**Calculated formation energy and volume per atom of crystals of space group P4/mmm**

For 9 crystals of space group P4/mmm, we calculated the formation energy and volume per atom with PBEsol, using GPAW. The results are collected in the table below.

| crystal | formation energy (eV/atom) | volume per atom (Å³) |
|---|---|---|
| InTlAs2 | 0.1096 | 24.02 |
| Hf5Nb3C8 | -0.8596 | 11.78 |
| MnGa2Ir | -0.2433 | 13.47 |
| CuAgCl2 | -0.2915 | 18.26 |
| KSiB12 | 0.2177 | 10.25 |
| Li3Au | 0.0202 | 19.20 |
| MgZnSn2O4 | -1.2141 | 13.21 |
| La2AlBiO6 | -2.3761 | 13.92 |
| Ba3Fe2TeO5 | -1.9155 | 17.47 |

The formation energy and the volume per atom vary largely independently of each other across the table. At the top end of the volume per atom values sits InTlAs2 with 24.02 Å³. At the bottom end is KSiB12 with 10.25 Å³. These results say nothing about whether every crystal here can be made. Some are known only from calculations.